Table of mean nearest-neighbour distance and band gap for crystals of space group Fm-3m that contain fluorine

GPAW calculations at the PBEsol level provide the mean nearest-neighbour distance and band gap listed here for 8 crystals of space group Fm-3m that contain fluorine.

```
crystal    mean nearest-neighbour distance (Å)  band gap (eV)
AsF3                                      2.32            2.4
Rb2KBiF6                                  2.49            4.6
Tl2HgBiF6                                 2.47            0.0
Cs2NaAgF6                                 2.32            0.0
Na3InF6                                   2.26            4.8
ZrNbF6                                    2.06            0.0
InTl2BiF6                                 2.49            0.3
Cs2RbInF6                                 2.39            5.4
```

Of the crystals in the table, 3 contain indium. Their mean band gap is 3.5 eV, while the remaining ones average 1.4 eV. No clear relation between mean nearest-neighbour distance and band gap can be seen in this table.